This table lists the gap between filled and empty levels and maximum shift of a host atom of 13 point defects in crystals that contain tungsten. The values were calculated with r2SCAN+rVV10 in VASP 6.6.1.

```
crystal	crystal structure	defect	gap between filled and empty levels (eV)	max. shift of a host atom (Å)
WMo3Te5S3	Cm	Mo vacancy (site 3 of 3), cell of 23 atoms	0.25	1.930
WTe2	P6_3/mmc	W-on-Te antisite, cell of 24 atoms	0.00	0.270
WMo3Te6Se2	P3m1	Mo vacancy (site 1 of 3), cell of 35 atoms	0.00	0.253
WMoTeSe3	P3m1	W-on-Te antisite, cell of 24 atoms	0.00	0.218
WS2	P6_3/mmc	O interstitial, cell of 25 atoms	0.88	0.112
WMo3Te8	Imm2	Te vacancy (site 3 of 4), cell of 23 atoms	0.20	0.089
W2Mo2Te5Se3	P3m1	Te vacancy (site 1 of 5), cell of 35 atoms	0.14	0.088
W4TeSe7	P3m1	Se vacancy (site 6 of 7), cell of 35 atoms	0.52	0.084
WSeS	P6_3mc	Se vacancy, cell of 23 atoms	0.49	0.077
W2TeSe3	P3m1	Se vacancy (site 3 of 6), cell of 35 atoms	0.17	0.071
WMo3Se8	Pmm2	Mo-on-Se antisite (site 4 of 4), cell of 24 atoms	0.13	0.066
W2Te2SeS	P3m1	Se-on-S antisite, cell of 24 atoms	0.44	0.034
W3MoTe4Se4	Pm	Mo-on-W antisite (next to 2 Se, 4 Te and 2 W), cell of 24 atoms	0.00	0.017
```

The maximum shift of a host atom does not show a clear connection to the gap between filled and empty levels here. I split the table into two groups. The 4 crystals that contain sulfur have a mean gap between filled and empty levels of 0.52 eV. For the rest, the mean is 0.13 eV.